Maximum atomic spin moment and density of states near the Fermi level of point defects in crystals that contain iron

The table lists maximum atomic spin moment and density of states near the Fermi level for 12 point defects in crystals that contain iron, all calculated with PBEsol in GPAW.

| crystal | crystal structure | defect | max. spin moment of an atom (μB) | DOS within 0.4 eV of the Fermi level (states/eV per atom) |
|---|---|---|---|---|
| Fe5Co4Pd | P4/mmm | 25% Ru | 2.78 | 1.020 |
| ScFe2 | P6_3/mmc | 12.5% Cu | 1.49 | 1.006 |
| Fe3Si | Fm-3m | As-doped, cell of 32 atoms | 2.48 | 0.823 |
| Fe11Si5 | Pm-3m | Sb-doped, cell of 32 atoms | 2.56 | 0.813 |
| KFe2As2 | I4/mmm | K vacancy, cell of 24 atoms | 1.19 | 0.809 |
| Fe9Co7 | Pm-3m | 11.1% Mn | 2.70 | 0.803 |
| GaFe3 | P6_3/mmc | Al-doped, cell of 24 atoms | 2.11 | 0.792 |
| Fe | bcc | 12.5% Ta | 2.38 | 0.745 |
| FeCoB2 | P2_1/m | 12.5% Mn | 1.51 | 0.690 |
| TaFeB | P-62m | P-doped, cell of 27 atoms | 0.00 | 0.571 |
| GaFe2Co3 | P4/mmm | Co vacancy (next to 6 Co and 8 Fe), cell of 23 atoms | 2.75 | 0.565 |
| MnFePdSi | F-43m | 25% Pt | 3.09 | 0.490 |

Here, knowing the density of states near the Fermi level of a crystal says little about its maximum atomic spin moment. The K vacancy in KFe2As2 and Fe9Co7 with 11.1% Mn have nearly the same density of states near the Fermi level, 0.809 states/eV per atom and 0.803 states/eV per atom, yet clearly different values of maximum atomic spin moment: 1.19 μB and 2.70 μB. At the top of the range, Fe5Co4Pd with 25% Ru reaches a density of states near the Fermi level of 1.020 states/eV per atom. At the bottom stands MnFePdSi with 25% Pt with 0.490 states/eV per atom.